Below are 13 crystals of space group P4/nmm that contain oxygen with their band gap and mean nearest-neighbour distance, each calculated with PBE using VASP 6.6.1.

```
crystal     band gap (eV)  mean nearest-neighbour distance (Å)
LiLaTiO4            2.333                               2.0358
TaVO5               1.805                               1.7535
Zn3SiO5             1.740                               1.8116
LaZnNO              1.506                               2.2547
Cd3SiO5             0.951                               1.9209
LaFeNO              0.000                               2.1512
CeAsO               0.000                               2.3703
BaSrHfNbO6          0.000                               2.2114
LaZnSbO             0.000                               2.5804
LuFeBiO             0.000                               2.4444
As2Te2O             0.000                               2.5125
LaCuSbO             0.000                               2.5109
LaFeAsO             0.000                               2.3523
```

On the whole, a larger band gap goes with a smaller mean nearest-neighbour distance, but not in every case. One exception is LiLaTiO4, with a band gap of 2.333 eV and a mean nearest-neighbour distance of 2.0358 Å, compared with Zn3SiO5, with a band gap of 1.740 eV and a mean nearest-neighbour distance of 1.8116 Å. Its band gap is larger, but its mean nearest-neighbour distance is larger. Of all the crystals listed, LaZnSbO has the largest mean nearest-neighbour distance (2.5804 Å) and TaVO5 the smallest (1.7535 Å). Whether all of these crystals can actually be made is not something these calculations tell us. Some exist only on paper.